## Computed Young's modulus, longitudinal speed of sound, Poisson's ratio and maximum zone-centre phonon frequency without LO shift of crystals that contain yttrium

The table lists the Young's modulus, longitudinal speed of sound, Poisson's ratio and maximum zone-centre phonon frequency without LO shift of 10 crystals that contain yttrium, which we calculate with MACE-MPA-0 in MACE.

```
crystal            Young's modulus (GPa)  longitudinal speed of sound (km/s)  Poisson's ratio  max. phonon at Γ, no LO shift (cm⁻¹)
LuYBiSb (R3m)                         81                                 3.5           0.2610                                 149.2
BaYAu2O5 (P4/mmm)                     72                                 3.9           0.3710                                 550.9
Y4P2Se3 (P-6m2)                       43                                 4.1           0.3711                                 231.1
YAs (rock salt)                      123                                 5.1           0.2306                                 165.4
LaLu2YO6 (P-3m1)                     154                                 5.5           0.3148                                 590.7
YScIn2N4 (C2/m)                      195                                 6.0           0.2676                                 496.2
Y2ScGaN4 (R3m)                       211                                 7.0           0.2973                                 566.8
YAlN2 (R-3m)                         235                                 7.7           0.2898                                 653.5
YNbSi2O8 (I-4m2)                     196                                 8.0           0.3216                                 993.5
YSc4N5 (I4/m)                        346                                 9.0           0.1752                                 560.9
```

The largest value of the maximum zone-centre phonon frequency without LO shift belongs to YNbSi2O8 (993.5 cm⁻¹) and the smallest to LuYBiSb (149.2 cm⁻¹). Sorting by maximum zone-centre phonon frequency without LO shift, we find that the longitudinal speed of sound mostly rises along with it. A comparison of BaYAu2O5 and YAs runs against this tendency. BaYAu2O5 has the higher maximum zone-centre phonon frequency without LO shift of the two (550.9 cm⁻¹ against 165.4 cm⁻¹), while its longitudinal speed of sound (3.9 km/s) is lower than that of YAs (5.1 km/s). LaLu2YO6 and YSc4N5 also depart from the tendency. LaLu2YO6 has the higher maximum zone-centre phonon frequency without LO shift of the two, at 590.7 cm⁻¹ against 560.9 cm⁻¹, yet its longitudinal speed of sound of 5.5 km/s is lower than the 9.0 km/s of YSc4N5. Close values of the maximum zone-centre phonon frequency without LO shift (550.9 cm⁻¹ for BaYAu2O5, 560.9 cm⁻¹ for YSc4N5) do not bring close values of the longitudinal speed of sound, which are 3.9 km/s and 9.0 km/s. The mean maximum zone-centre phonon frequency without LO shift is 711.7 cm⁻¹ among the 3 crystals that contain oxygen and 403.3 cm⁻¹ among the others.